## Band gaps of selected crystals that contain lead

The band gaps of 10 crystals that contain lead were determined by r2SCAN calculations in GPAW and are presented below. The geometries used here were obtained from an earlier relaxation with r2SCAN+rVV10. The mean atomic mass listed in the table is derived from the composition rather than from the calculations.

```
crystal	structure	mean atomic mass (u)	band gap (eV)
Pb2TeSe	Pmn2_1	155	0.72
PbSe	P6_3mc	143	0.22
Pb2SeS	P4/nmm	131	0.54
PbS	P6_3mc	120	0.61
BaPbAsCl	Pmm2	114	0.00
SiPb2C	P-6m2	114	0.00
BaPbPCl	Pmm2	103	0.00
Ge2PbC	P3m1	91	0.00
SnPbF4	P4/nmm	67	3.60
SnPbF4	C222_1	67	3.46
```

No consistent trend connects the mean atomic mass with the band gap in the present data.